**Computed minimum direct gap, effective hole mass and effective electron mass across crystals that contain silicon**

For 9 crystals that contain silicon, we calculated minimum direct gap, effective hole mass and effective electron mass with MS2, using VASP 6.6.1. The results are given in the following table. Structural relaxation had been done separately, with PBE, prior to the calculations reported here. Note on the table: the mean atomic mass follows from the formula and is not an output of the calculations.

```
crystal,minimum direct gap (eV),hole mass (mₑ),mean atomic mass (u),electron mass (mₑ)
ZnHgSiSe4 (I-4),1.6,0.81,87.1,0.171
ZnHgSiS4 (I-4),2.3,0.82,60.3,0.249
Hf2SiGeO8 (I-4),4.9,1.45,48.8,1.296
Si9Ge (R3m),1.9,0.25,32.5,0.280
Si4SnC5 (Imm2),1.2,0.59,29.1,0.294
SiGeO4 (Pmn2_1),2.9,1.33,27.5,0.343
Si2GeN4 (Pm),3.8,1.24,26.4,0.367
Mg4SiGeO8 (P3m1),4.1,3.66,23.3,0.404
MgSiN2 (Pna2_1),4.7,1.42,20.1,0.341
```

- At the upper end of the minimum direct gap column stands Hf2SiGeO8 with 4.9 eV. At the lower end stands Si4SnC5 with 1.2 eV.
- The minimum direct gap and the effective hole mass tend to rise together: a larger minimum direct gap usually comes with a larger effective hole mass.
- Not every pair follows the rule. For Hf2SiGeO8 the minimum direct gap is 4.9 eV and for Mg4SiGeO8 it is 4.1 eV, yet the effective hole mass of Hf2SiGeO8 (1.45 mₑ) is smaller than that of Mg4SiGeO8 (3.66 mₑ).